### Band gap and volume per atom of crystals that contain arsenic

Using PBEsol+D3 in SIESTA, we calculated the band gap and volume per atom of 10 crystals that contain arsenic, and the results are listed below. The mean atomic mass is not a calculated result. It follows directly from the formula.

| crystal | mean atomic mass (u) | band gap (eV) | volume per atom (Å³) |
|---|---|---|---|
| Ga4SbAsP2 (R3m) | 67 | 0.000 | 22.755 |
| Al5InAs6 (P31m) | 58 | 1.582 | 23.735 |
| AlAs (zinc blende) | 51 | 1.406 | 22.923 |
| In6BAs7 (R3m) | 87 | 0.000 | 26.185 |
| AlGaIn2As4 (Pm) | 78 | 0.217 | 25.345 |
| GaAlAs2 (P3m1) | 62 | 0.849 | 22.787 |
| In3SbAsP (Imm2) | 95 | 0.000 | 29.073 |
| Sr2Au2AsP (P-6m2) | 113 | 0.000 | 22.854 |
| Al2GaAs3 (I-4m2) | 58 | 1.355 | 22.885 |
| In4As3P (P-43m) | 89 | 0.000 | 27.501 |

On average, the band gap is 1.082 eV for the 5 crystals that contain aluminium, and 0.000 eV for the others. On the whole, mean atomic mass and band gap pull in opposite directions here: where the mean atomic mass is higher, the band gap is usually smaller. Counterexample: Al5InAs6, mean atomic mass 58 u, band gap 1.582 eV, against AlAs, mean atomic mass 51 u, band gap 1.406 eV. The mean atomic mass is higher for Al5InAs6, the band gap larger. PBEsol+D3 generally gives band gaps below the measured ones.